# Crystals of space group I4/mmm compared by maximum zone-centre phonon frequency without LO shift, volume per atom and minimum optical phonon frequency

Using MACE, the maximum zone-centre phonon frequency without LO shift, volume per atom and minimum optical phonon frequency of 7 crystals of space group I4/mmm were calculated with MACE-MPA-0. The results are set out in the table below.

```
crystal      max. phonon at Γ, no LO shift (cm⁻¹)  volume per atom (Å³)  min. optical phonon at Γ (cm⁻¹)
Mg3Sn2As2O2                                 445.5                18.204                          -182.41
SrFePbBi                                    172.9                28.333                           -48.17
HfGa2Co2                                    292.0                14.667                            48.08
HfAl8Co4                                    411.6                13.752                            75.10
HfAu2                                       148.6                18.679                            96.15
VCo4Si10                                    377.4                13.455                            96.82
CoCu2                                       206.6                11.623                           137.24
```

Of all the crystals listed, SrFePbBi has the largest volume per atom (28.333 Å³) and CoCu2 the smallest (11.623 Å³). As a rule, though not always, the crystals whose minimum optical phonon frequency is higher are those whose volume per atom is smaller. Not every pair fits, however. For HfAu2 and HfGa2Co2 the minimum optical phonon frequency is 96.15 cm⁻¹ and 48.08 cm⁻¹, and the volume per atom is 18.679 Å³ and 14.667 Å³, so the higher minimum optical phonon frequency here goes with the larger volume per atom.

In the table, a negative frequency stands for an imaginary one. An imaginary frequency shows that the structure is not stable in this form.